Calculated with BLYP in VASP 6.6.1: effective electron mass and band gap of 11 crystals of three elements. All crystals were relaxed with r2SCAN first. The formula alone gives the mean atomic mass. It is not an output of the calculations. Band gaps from BLYP are usually smaller than measured ones.

| crystal | mean atomic mass (u) | electron mass (mₑ) | band gap (eV) |
|---|---|---|---|
| KSbS2 (C2/c) | 56.24 | 0.49 | 1.6 |
| Hf2GeN4 (Imma) | 69.38 | 0.46 | 1.0 |
| Sc3In2N5 (Immm) | 43.45 | 0.32 | 1.1 |
| ZrTi3O8 (Pm) | 30.23 | 1.67 | 2.9 |
| NaSbO3 (P4/mbm) | 38.55 | 0.37 | 0.9 |
| Nb2Pd3Se8 (Pbam) | 87.45 | 0.60 | 0.6 |
| Hf5GeN8 (R-3m) | 76.94 | 0.28 | 0.7 |
| HfGe2N4 (spinel) | 54.25 | 0.70 | 2.5 |
| Si3SnO8 (C2) | 27.58 | 0.75 | 3.6 |
| Si3GeO8 (C2) | 23.74 | 0.60 | 4.9 |
| NaSbO3 (Cmcm) | 38.55 | 0.48 | 1.2 |

ZrTi3O8 has the largest effective electron mass in the table, 1.67 mₑ. Hf5GeN8 has the smallest, 0.28 mₑ. As a rule, where the effective electron mass is larger, the band gap is larger too. Nb2Pd3Se8 and Sc3In2N5 go against this. Nb2Pd3Se8 has the larger effective electron mass (0.60 mₑ against 0.32 mₑ), yet its band gap is smaller: 0.6 eV against 1.1 eV.